For 9 films with (11-20) faces that contain selenium, the minimum direct gap and ionisation energy were computed at the HSE06 level in the unnamed code and are listed here.

| crystal | crystal structure | film | minimum direct gap (eV) | ionisation energy (eV) |
|---|---|---|---|---|
| GaCdSbSe(11-20) | R3m | 19.4 Å | 1.339 | 5.28 |
| Zn4CdTeSe4(11-20) | R3m | 8.2 Å | 2.448 | 6.01 |
| ZnAl4As4Se(11-20) | R3m | 6.0 Å | 1.040 | 5.76 |
| Zn2Cd2SeS3(11-20) | R3m | 6.0 Å | 2.848 | 6.44 |
| ZnInAsSe(11-20) | R3m | 12.5 Å | 1.738 | 5.67 |
| ZnSe(11-20) | R3m | 8.0 Å | 3.021 | 6.42 |
| ScInSe2(11-20) | R3m | 9.6 Å | 1.419 | 4.99 |
| Mg2Zn3TeSe4(11-20) | R3m | 6.2 Å | 3.049 | 6.30 |
| InHgPSe(11-20) | R3m | 12.6 Å | 1.357 | 5.76 |

Crystals with a higher ionisation energy mostly had a larger minimum direct gap as well, though not in every case. Comparing ZnAl4As4Se(11-20) with ScInSe2(11-20) gave an exception. ZnAl4As4Se(11-20) had a higher ionisation energy, 5.76 eV against 4.99 eV, and still a minimum direct gap that was smaller, 1.040 eV against 1.419 eV. Another case that did not fit was Zn2Cd2SeS3(11-20) compared with Mg2Zn3TeSe4(11-20). With 6.44 eV, Zn2Cd2SeS3(11-20) had the higher ionisation energy of the two (Mg2Zn3TeSe4(11-20): 6.30 eV). Its minimum direct gap, however, was smaller, with 2.848 eV for Zn2Cd2SeS3(11-20) and 3.049 eV for Mg2Zn3TeSe4(11-20). For the 6 crystals that contain zinc, the mean minimum direct gap came to 2.357 eV, compared with 1.372 eV for the others.